# Computed mean nearest-neighbour distance and electronic permittivity for a set of crystals of space group P2_1/m that contain oxygen

For 7 crystals of space group P2_1/m that contain oxygen, the mean nearest-neighbour distance and electronic permittivity were calculated with r2SCAN in the unnamed code. The values are given below.

| crystal | mean nearest-neighbour distance (Å) | electronic relative permittivity |
|---|---|---|
| CsPH2O4 | 1.467 | 2.34 |
| Sc2Si2O7 | 1.691 | 3.48 |
| Y2Si2O7 | 1.725 | 3.10 |
| Lu2Si2O7 | 1.715 | 3.16 |
| La2Si2O7 | 1.758 | 3.14 |
| NaHO | 1.403 | 2.24 |
| CsAsH2O4 | 1.493 | 2.48 |

Where the mean nearest-neighbour distance is larger, the electronic permittivity is mostly higher too. An exception is Y2Si2O7: its mean nearest-neighbour distance is larger than that of Sc2Si2O7 (1.725 Å against 1.691 Å), yet its electronic permittivity is lower (3.10 against 3.48).